The band gap and density of crystals of space group Amm2 that contain oxygen

Calculations with LDA in VASP 6.6.1 yield the band gap and density for 13 crystals of space group Amm2 that contain oxygen. These values make up the table. The mean atomic mass is not a result of the calculations. It follows directly from the formula.

```
crystal    mean atomic mass (u)  band gap (eV)  density (g/cm³)
Mg3Zn5O8                     33           1.49             4.78
BaCaTi2O6                    37           1.98             5.20
Sr2ScNbO6                    41           1.41             5.27
Na2TaNbO6                    42           3.71             4.33
KScSn2O6                     42           1.54             5.36
TaNbO5                       51           1.61             6.20
ZrWO5                        51           0.00             6.02
Sr2ZrHfO6                    54           3.54             6.58
BaTaNb2O6                    60           0.00             7.85
ScNbPb2O6                    65           2.47             8.09
TaNb2PbO6                    67           0.00             8.96
PbZrO3                       69           2.56             8.13
SrHf2PbO6                    75           3.58             9.13
```

- Of all crystals in the table, SrHf2PbO6 has the highest density, at 9.13 g/cm³. The lowest density belongs to Na2TaNbO6, at 4.33 g/cm³.
- As a rule, a higher mean atomic mass goes with a higher density, though the rule need not hold for every pair.
- One exception is Na2TaNbO6. Its mean atomic mass of 42 u exceeds the 37 u of BaCaTi2O6, but its density (4.33 g/cm³) is lower than that of BaCaTi2O6 (5.20 g/cm³).
- The atoms in Na2TaNbO6 are heavier than those in BaCaTi2O6. They also occupy more room, 15.9 Å³ per atom against 11.8 Å³. The volume difference is the larger effect, and it makes Na2TaNbO6 the less dense crystal.
- A mean density of 8.58 g/cm³ holds for the 4 crystals that contain lead. The rest have a mean of 5.73 g/cm³.

Measured band gaps are usually larger than those calculated with LDA.